Using revPBE in Quantum ESPRESSO, we obtain the electron affinity, minimum direct gap and ionisation energy of 7 films with (11-20) faces. The table below lists the results. Before these calculations, the crystal structures are relaxed with PBE.

| crystal | crystal structure | film | electron affinity (eV) | minimum direct gap (eV) | ionisation energy (eV) |
|---|---|---|---|---|---|
| Y2O3(11-20) | P-3m1 | 11.0 Å | 1.4 | 2.8 | 4.161 |
| AlBN2(11-20) | R3m | 8.6 Å | 2.4 | 2.6 | 4.916 |
| NaBiS2(11-20) | R-3m | 8.1 Å | 2.8 | 2.1 | 4.754 |
| CsGeBr3(11-20) | R3m | 16.0 Å | 3.4 | 2.1 | 5.482 |
| Al2PN(11-20) | P3m1 | 7.0 Å | 3.6 | 1.6 | 5.252 |
| BiSb(11-20) | R3m | 11.2 Å | 4.2 | 0.3 | 4.326 |
| AlBSbAs(11-20) | R3m | 7.8 Å | 4.2 | 0.9 | 4.888 |

The minimum direct gap and the electron affinity largely run against each other: a larger minimum direct gap usually comes with a smaller electron affinity. Y2O3(11-20) has the largest minimum direct gap in the table, 2.8 eV, and BiSb(11-20) has the smallest, 0.3 eV.